# Films with (11-20) faces that contain oxygen: band gap, ionisation energy and electron affinity

Listed below are 11 films with (11-20) faces that contain oxygen together with their band gap, ionisation energy and electron affinity, as obtained from calculations with r2SCAN in VASP 6.6.1. Prior to these calculations, the structures had been relaxed with PBE.

```
crystal           crystal structure                    film  band gap (eV)  ionisation energy (eV)  electron affinity (eV)
PbSbAsO6(11-20)                P312                  10.4 Å          2.897                   7.552                     4.7
PbSb2O6(11-20)                P-31m                  10.8 Å          2.717                   7.535                     4.8
Li2NbBiO6(11-20)                R-3                  10.5 Å          1.062                   7.449                     6.4
LiBiO3(11-20)                  R-3c                   5.5 Å          0.715                   7.354                     6.6
LiTaO3(11-20)                   R3c                   7.8 Å          3.451                   7.329                     3.9
MgZn2HgO4(11-20)               P3m1                   8.4 Å          1.019                   5.882                     4.9
MgZnO2(11-20)                   R3m                   4.9 Å          2.485                   5.726                     3.2
NaLaSeO(11-20)                  R3m                   8.0 Å          2.863                   4.821                     2.0
RbLaO2(11-20)                  R-3m                   7.5 Å          2.579                   3.319                     0.7
Rb2O(11-20)                    R-3m                  10.7 Å          0.574                   2.145                     1.6
CsRbO(11-20)                      –  8 Å, Rb at the surface          0.579                   1.676                     1.1
```

As a rule, though not without exceptions, a higher ionisation energy is accompanied by a larger electron affinity. Against this tendency, PbSbAsO6(11-20) has a higher ionisation energy than LiBiO3(11-20) (7.552 eV and 7.354 eV) but a smaller electron affinity (4.7 eV and 6.6 eV). With an ionisation energy of 7.354 eV, LiBiO3(11-20) is nearly matched by LiTaO3(11-20) (7.329 eV) in this respect, yet the electron affinity differs markedly, being 6.6 eV for LiBiO3(11-20) and 3.9 eV for LiTaO3(11-20). Among the entries, LiBiO3(11-20) has the largest electron affinity, at 6.6 eV, and RbLaO2(11-20) has the smallest electron affinity, at 0.7 eV. The 3 crystals that contain rubidium have a mean electron affinity of 1.1 eV, compared with 4.6 eV for the remaining ones.